## Surface energy and mean nearest-neighbour distance across a set of films with (100) faces that contain cobalt

In the following table, 10 films with (100) faces that contain cobalt are compared by their surface energy and mean nearest-neighbour distance. These values come from calculations with MACE-MPA-0 in MACE.

| crystal | crystal structure | film | surface energy (J/m²) | mean nearest-neighbour distance (Å) |
|---|---|---|---|---|
| MnCoSi(100) | Pnma | 5.6 Å | 2.22 | 2.30 |
| AlCoCu(100) | I4mm | 7.2 Å | 1.95 | 2.42 |
| Al6Co(100) | C2/m | 12.9 Å | 0.82 | 2.50 |
| BaFeCoAs2(100) | I-4m2 | 5.9 Å | 1.00 | 2.51 |
| Co3Ag(100) | I4/mmm | 3.7 Å | 1.40 | 2.46 |
| HfCo2Si2(100) | I4/mmm | 5.5 Å | 2.42 | 2.34 |
| HfCoNiSi2(100) | I-4m2 | 3.7 Å | 2.16 | 2.30 |
| CoNiB2(100) | C2/m | 7.2 Å | 2.27 | 1.93 |
| ThCo2Si2(100) | I4/mmm | 8.0 Å | 1.71 | 2.39 |
| Co6Ir(100) | C2/m | 4.1 Å | 2.31 | 2.43 |

The highest surface energy is found for HfCo2Si2(100) and the lowest for Al6Co(100), with values of 2.42 J/m² and 0.82 J/m². On the whole, the mean nearest-neighbour distance tends to be smaller where the surface energy is higher. Co6Ir(100) and HfCoNiSi2(100) go against this tendency. Co6Ir(100) has the higher surface energy of the two (2.31 J/m² against 2.16 J/m²), but its mean nearest-neighbour distance (2.43 Å) is larger than that of HfCoNiSi2(100) (2.30 Å). Another case that does not fit is the comparison of HfCo2Si2(100) with CoNiB2(100). Here HfCo2Si2(100) reaches a higher surface energy of 2.42 J/m², compared with 2.27 J/m² for CoNiB2(100), and yet its mean nearest-neighbour distance of 2.34 Å is larger than the 1.93 Å of CoNiB2(100). The mean surface energy is 2.13 J/m² for the 4 crystals that contain silicon and 1.62 J/m² for the others. Although the surface energy of CoNiB2(100) (2.27 J/m²) is almost equal to that of Co6Ir(100) (2.31 J/m²), the mean nearest-neighbour distance differs clearly: 1.93 Å against 2.43 Å.